### On the minimum direct gaps of crystals that contain tantalum

Calculations with HSE06 in the unnamed code provide the minimum direct gaps of the 10 crystals that contain tantalum gathered in the table below. It should be said that the structures were not relaxed in these calculations but had been relaxed beforehand with r2SCAN. The column of mean atomic masses is derived from the formulae and does not depend on the calculations.

```
crystal,structure,minimum direct gap (eV),mean atomic mass (u)
LiTaO3,cubic perovskite,4.637,47
KTaO3,Cmmm,4.290,54
LuTa3O9,Pnma,4.282,66
TaNbSb2O10,Pm,3.753,48
TaAgO3,cubic perovskite,3.732,67
TaNbP2O10,Pm,3.576,35
TaNbV2O10,Pm,3.434,38
Ta2O5,I4/mmm,3.135,63
TaNbAs2O10,Pm,2.159,42
TaNbBi2O10,Pm,1.687,61
```

The mean atomic mass and the minimum direct gap of these crystals do not appear to be related in any clear way. Among these crystals the minimum direct gap is largest for LiTaO3, at 4.637 eV, and smallest for TaNbBi2O10, at 1.687 eV. Moving down a group of the periodic table, with all else kept the same, the minimum direct gap does not change in one direction: TaNbP2O10 3.576 eV, TaNbAs2O10 2.159 eV, TaNbSb2O10 3.753 eV, TaNbBi2O10 1.687 eV.